Crystals that contain nitrogen compared by static permittivity, electronic permittivity and volume per atom

I ran PBE calculations in the unnamed code for 8 crystals that contain nitrogen, and the table collects the resulting static permittivity, electronic permittivity and volume per atom.

```
crystal     structure  static relative permittivity  electronic relative permittivity  volume per atom (Å³)
AlN         rock salt                            20                               5.2                 8.431
Si5GeN8          R-3m                            14                               5.6                 8.734
Sc2AlGaN4          Cm                            64                               8.7                10.391
AlGa2N3            Cm                            10                               5.4                11.385
AlGa2N3        P6_3mc                            10                               5.4                11.388
ZnGeN2         P2_1/c                            11                               6.0                12.368
ScAlGaInN4         Pm                            12                               6.3                13.076
NaCNO             R3m                             5                               2.1                14.949
```

NaCNO has the largest volume per atom here (14.949 Å³), while AlN sits at the other end with 8.431 Å³. As a rule of thumb, the static permittivity and the volume per atom pull in opposite directions here: where the static permittivity is higher, the volume per atom tends to be smaller. ScAlGaInN4 and AlGa2N3 (Cm) break the pattern. With 12, ScAlGaInN4 has the higher static permittivity (against 10 for AlGa2N3 (Cm)), while its volume per atom of 13.076 Å³ is larger than the 11.385 Å³ of AlGa2N3 (Cm). Calculations like these cannot tell us whether all of these crystals can actually be made, and some of them exist only on paper.